### Results for crystals of space group I-4m2, density, phonon-limited resistivity at 300 K and transverse speed of sound

Below are the density, phonon-limited resistivity at 300 K and transverse speed of sound for 7 crystals of space group I-4m2, calculated with PBEsol as implemented in the unnamed code.

| crystal | density (g/cm³) | resistivity from phonons at 300 K (μΩ cm) | transverse speed of sound (km/s) |
|---|---|---|---|
| InAu2Pd | 15.0 | 9 | 1.36 |
| HfPtRuSi2 | 11.6 | 22 | 2.87 |
| Hf2NbAlN4 | 10.4 | 26 | 4.05 |
| HfPdRuSi2 | 9.7 | 22 | 3.02 |
| HfNiRuSi2 | 9.3 | 20 | 3.22 |
| TiMoN | 7.5 | 51 | 4.03 |
| SrZnCuGe2 | 6.4 | 16 | 2.66 |

The phonon-limited resistivity at 300 K is highest for TiMoN, at 51 μΩ cm, and lowest for InAu2Pd, at 9 μΩ cm. Crystals with a higher transverse speed of sound tend to have a higher phonon-limited resistivity at 300 K as well, though the trend is not strict. One pair that goes against the trend is HfNiRuSi2 and HfPtRuSi2. The transverse speed of sound is 3.22 km/s for HfNiRuSi2 and 2.87 km/s for HfPtRuSi2, while the phonon-limited resistivity at 300 K is 20 μΩ cm and 22 μΩ cm, so the phonon-limited resistivity at 300 K of HfNiRuSi2 is lower despite its higher transverse speed of sound.